### Formation energy, effective electron mass and effective hole mass for a set of crystals that contain nitrogen

This file holds formation energy, effective electron mass and effective hole mass for 6 crystals that contain nitrogen. The values come from revPBE calculations run in VASP. Mean atomic mass comes from the chemical formula, not from the calculations.

\begin{tabular}{lrrrrr}
\hline
crystal & structure & formation energy (eV/atom) & electron mass (mₑ) & mean atomic mass (u) & hole mass (mₑ) \\
\hline
YSc2AlN4 & I4/mmm & -1.38 & 0.3 & 32.7 & 0.4 \\
YSc2GaN4 & I4/mmm & -1.14 & 0.3 & 38.1 & 0.4 \\
Zr3Si3N8 & R-3m & -0.82 & 0.5 & 33.6 & 0.6 \\
Zr2Si3GeN8 & R-3m & -0.61 & 0.6 & 32.2 & 1.1 \\
AlBAsN & R3m & -0.49 & 0.4 & 31.7 & 0.3 \\
ZrSi3Ge2N8 & R-3m & -0.40 & 0.2 & 30.9 & 0.4 \\
\hline
\end{tabular}

Among these crystals, the formation energy of ZrSi3Ge2N8 is highest, at -0.40 eV/atom. The formation energy of YSc2AlN4 is lowest, at -1.38 eV/atom. The table shows a trend. Where the formation energy is higher, the mean atomic mass is mostly lower. Compare YSc2GaN4 and YSc2AlN4. YSc2GaN4 has the higher formation energy, -1.14 eV/atom against -1.38 eV/atom. But its mean atomic mass is higher, 38.1 u against 32.7 u.